The table gives the gap between filled and empty levels and maximum atomic spin moment of 6 nitrogen-doped crystals, all of which I computed at the PBE level using CP2K 2026.2. The structures used here had been relaxed beforehand with r2SCAN, a different method.

```
crystal   crystal structure                     defect  gap between filled and empty levels (eV)  max. spin moment of an atom (μB)
Zn2Ni3O8             P6_3mc  N-doped, cell of 26 atoms                                       0.0                              0.33
HfO2               P4_2/nmc  N-doped, cell of 24 atoms                                       0.5                              0.69
KAuS                   Cmcm  N-doped, cell of 24 atoms                                       0.7                              0.72
Mg2SiO4               P-3m1  N-doped, cell of 42 atoms                                       0.0                              0.77
Zr3TiO8               I-42m  N-doped, cell of 24 atoms                                       1.3                              0.90
MgSb2O6            P4_2/mnm  N-doped, cell of 36 atoms                                       1.3                              0.93
```

I observe a tendency for the maximum atomic spin moment to increase along with the gap between filled and empty levels, with some exceptions. An exception: N-doped HfO2 has a larger gap between filled and empty levels than N-doped Mg2SiO4 (0.5 eV against 0.0 eV), yet its maximum atomic spin moment of 0.69 μB is smaller than the 0.77 μB of N-doped Mg2SiO4.